**Crystals of the CsCl type: density, bulk modulus, density of states near the Fermi level and lattice parameter a**

Here we have 10 crystals of the CsCl type, and for each one the table lists the density, bulk modulus, density of states near the Fermi level and lattice parameter a, which we calculated with r2SCAN in VASP.

```
crystal  density (g/cm³)  bulk modulus (GPa)  DOS within 0.2 eV of the Fermi level (states/eV per atom)   a (Å)
LaTe               7.211                  61                                                       0.99  3.9444
InTe               7.006                  42                                                       0.58  3.8588
CaIn               4.528                  38                                                       0.44  3.8440
YAg                6.860                  72                                                       0.59  3.6249
HfPd              13.106                 165                                                       0.83  3.3050
ScPd               7.015                 123                                                       0.60  3.2968
InRh              10.938                 172                                                       0.53  3.2093
InNi               9.510                 138                                                       0.44  3.1175
NbCo               8.636                 197                                                       0.39  3.0792
PtSi              12.979                 203                                                       0.29  3.0564
```

If you sort by bulk modulus, the lattice parameter a mostly goes down, so a higher bulk modulus tends to come with a smaller lattice parameter a. Against the trend, LaTe has a higher bulk modulus than CaIn, 61 GPa against 38 GPa, and a lattice parameter a that is larger, 3.9444 Å against 3.8440 Å.